## Overview of band gap, electron affinity and ionisation energy in films with (11-20) faces

For this table we calculated the band gap, electron affinity and ionisation energy of 8 films with (11-20) faces, using revPBE+D3(BJ) as implemented in VASP 6.6.1. The geometries going into these calculations come from a prior relaxation with PBE.

| crystal | crystal structure | film | band gap (eV) | electron affinity (eV) | ionisation energy (eV) |
|---|---|---|---|---|---|
| AlGaInAs3(11-20) | P3m1 | 6.3 Å | 0.489 | 4.5 | 5.03 |
| AlBAs2(11-20) | R3m | 3.7 Å | 1.507 | 3.9 | 5.42 |
| Cd2SeS(11-20) | P3m1 | 6.4 Å | 1.940 | 3.9 | 5.85 |
| GaIn2SbAs2(11-20) | P3m1 | 8.8 Å | 0.837 | 3.9 | 4.70 |
| MgCdSeS(11-20) | R3m | 8.4 Å | 2.272 | 3.8 | 6.08 |
| Zn2SeS(11-20) | R3m | 7.9 Å | 2.217 | 3.6 | 5.81 |
| CaAl2Ge2(11-20) | P-3m1 | 8.4 Å | 0.369 | 3.4 | 3.76 |
| Ge3Sn(11-20) | R3m | 4.2 Å, H-capped | 1.606 | 3.3 | 4.88 |

Crystals with a higher ionisation energy tend to have a larger band gap as well, though not in every case. An example that goes the other way: the ionisation energy of AlGaInAs3(11-20) (5.03 eV) is higher than that of GaIn2SbAs2(11-20) (4.70 eV), and still AlGaInAs3(11-20) has a smaller band gap, 0.489 eV compared with 0.837 eV. If you sort by band gap, MgCdSeS(11-20) comes out on top with 2.272 eV, while CaAl2Ge2(11-20) sits at the bottom with 0.369 eV.